Crystals that contain nickel: mean nearest-neighbour distance and degree of spin polarisation near the Fermi level

We calculated the mean nearest-neighbour distance and degree of spin polarisation near the Fermi level of 10 crystals that contain nickel with PBEsol, using the unnamed plane-wave code, and collected the results in the table.

```json
[
  {"crystal": "Fe4Co3Ni", "structure": "Im-3m", "mean nearest-neighbour distance (Å)": 2.42, "degree of spin polarisation (%)": 71},
  {"crystal": "MnNi6Pt", "structure": "Pmm2", "mean nearest-neighbour distance (Å)": 2.49, "degree of spin polarisation (%)": 54},
  {"crystal": "Zn3FeNi3Ge", "structure": "P4mm", "mean nearest-neighbour distance (Å)": 2.48, "degree of spin polarisation (%)": 30},
  {"crystal": "FeNi6Pt", "structure": "Pmm2", "mean nearest-neighbour distance (Å)": 2.47, "degree of spin polarisation (%)": 69},
  {"crystal": "Co3Ni2Ir", "structure": "P-3m1", "mean nearest-neighbour distance (Å)": 2.46, "degree of spin polarisation (%)": 46},
  {"crystal": "Ti4NiRh5", "structure": "P4/mmm", "mean nearest-neighbour distance (Å)": 2.60, "degree of spin polarisation (%)": 7},
  {"crystal": "Co3Ni3Ru2", "structure": "P-4m2", "mean nearest-neighbour distance (Å)": 2.50, "degree of spin polarisation (%)": 7},
  {"crystal": "Ni8CO", "structure": "P4/mmm", "mean nearest-neighbour distance (Å)": 1.98, "degree of spin polarisation (%)": 41},
  {"crystal": "Fe2Co3Ni3", "structure": "P-4m2", "mean nearest-neighbour distance (Å)": 2.45, "degree of spin polarisation (%)": 50},
  {"crystal": "Mn2Ni3Pt3", "structure": "P4mm", "mean nearest-neighbour distance (Å)": 2.54, "degree of spin polarisation (%)": 18}
]
```

With 2.49 Å and 2.50 Å, MnNi6Pt and Co3Ni3Ru2 are close in mean nearest-neighbour distance, yet their degree of spin polarisation near the Fermi level is quite different, 54 % and 7 %. In most cases a crystal with a larger mean nearest-neighbour distance than another has a lower degree of spin polarisation near the Fermi level.

Ni8CO and FeNi6Pt break the rule: FeNi6Pt has a larger mean nearest-neighbour distance (2.47 Å against 1.98 Å) and still a higher degree of spin polarisation near the Fermi level (69 % against 41 %). Take one more pair, MnNi6Pt and Co3Ni2Ir. The mean nearest-neighbour distance is 2.49 Å for MnNi6Pt and 2.46 Å for Co3Ni2Ir, so MnNi6Pt has the larger mean nearest-neighbour distance. Still, the degree of spin polarisation near the Fermi level of MnNi6Pt (54 %) is higher than that of Co3Ni2Ir (46 %). Mean degree of spin polarisation near the Fermi level: 55 % for the 4 crystals that contain iron, 29 % for all others.